The table holds band gaps for 14 crystals that contain beryllium. The values come from GLLB-SC calculations run in GPAW 26.7.0. The crystal structures were relaxed beforehand with PBEsol. The formula alone determines the mean atomic mass given in the table.

| crystal | structure | mean atomic mass (u) | band gap (eV) |
|---|---|---|---|
| BeCd2HgTe4 | Pmm2 | 118 | 1.295 |
| Zn2BeHgTe4 | P-4m2 | 106 | 1.595 |
| Zn4BeCdHg2Te4Se4 | Fmm2 | 101 | 0.994 |
| Be2Cd4Te5Se | Pmm2 | 99 | 1.858 |
| BeCd2HgSe4 | Pmm2 | 94 | 1.251 |
| BeCdTeSe | P3m1 | 82 | 2.246 |
| BeHgS2 | R3m | 68 | 1.917 |
| BeTe | zinc blende | 68 | 3.069 |
| BeCdSeS | R3m | 58 | 3.392 |
| Be2HgS3 | P3m1 | 52 | 2.239 |
| Be3CdSeS3 | P3m1 | 39 | 3.638 |
| MgZn2Be2O5 | Cm | 25 | 4.548 |
| Be3CdF8 | C2/m | 24 | 9.329 |
| BeO | P4_2/mnm | 13 | 10.895 |

The largest band gap in the table belongs to BeO (10.895 eV), the smallest to Zn4BeCdHg2Te4Se4 (0.994 eV). Crystals with a higher mean atomic mass mostly have a smaller band gap.

Compare BeCd2HgTe4 with Zn4BeCdHg2Te4Se4: mean atomic mass 118 u against 101 u, band gap 1.295 eV against 0.994 eV. The mean atomic mass of BeCd2HgTe4 is higher, yet its band gap is larger. Likewise, Zn2BeHgTe4 and BeCd2HgSe4 do not follow the trend. Of the two, Zn2BeHgTe4 has the higher mean atomic mass (106 u against 94 u), while its band gap, 1.595 eV, is larger than the 1.251 eV of BeCd2HgSe4. The mean band gap is 1.548 eV among the 6 crystals that contain mercury and 4.872 eV among the rest.